### Computed mean nearest-neighbour distance and density for crystals that contain titanium

I calculated the mean nearest-neighbour distance and density of 16 crystals that contain titanium with AM05 in VASP 6.6.1 and list the results in the table below. The mean atomic mass in the table is not a result of the calculations but follows directly from each formula.

| crystal | mean atomic mass (u) | mean nearest-neighbour distance (Å) | density (g/cm³) |
|---|---|---|---|
| Li2TiMoO6 (P4/mmm) | 25.37 | 1.977 | 3.753 |
| TiC (P6_3mc) | 29.94 | 2.023 | 4.315 |
| Na2TiMoO6 (P4/mmm) | 28.58 | 2.033 | 4.136 |
| ZrTiPb2O6 (P4mm) | 64.95 | 2.035 | 7.891 |
| BaCaZrTiO6 (P4mm) | 41.25 | 2.070 | 5.048 |
| CaZrTiPbO6 (I-4) | 48.24 | 2.088 | 6.390 |
| SrTiO3 (cubic perovskite) | 36.70 | 2.114 | 5.119 |
| Ti2CN (P4/mmm) | 30.44 | 2.119 | 5.293 |
| Zr5TiO6 (P-6) | 50.00 | 2.155 | 6.827 |
| Ba2TiTaO6 (P4/mmm) | 59.95 | 2.163 | 7.578 |
| Ti3Co3SiGe2 (P-6) | 54.86 | 2.396 | 6.986 |
| TiVSi4 (F222) | 35.19 | 2.481 | 4.493 |
| TiNi3 (Cu3Au type) | 55.99 | 2.512 | 8.291 |
| ZrHfTi2Si4 (Pm) | 59.72 | 2.515 | 6.316 |
| TiPd4Ge (P-6m2) | 91.03 | 2.553 | 10.302 |
| TiNbAl2Cu4 (P4/mmm) | 56.12 | 2.580 | 6.905 |

In terms of mean nearest-neighbour distance, TiNbAl2Cu4 (2.580 Å) and Li2TiMoO6 (1.977 Å) mark the two ends of the set. Crystals with a higher mean atomic mass tend to have a larger mean nearest-neighbour distance as well. An exception: ZrTiPb2O6 has a higher mean atomic mass than TiVSi4 (64.95 u against 35.19 u), yet its mean nearest-neighbour distance of 2.035 Å is smaller than the 2.481 Å of TiVSi4.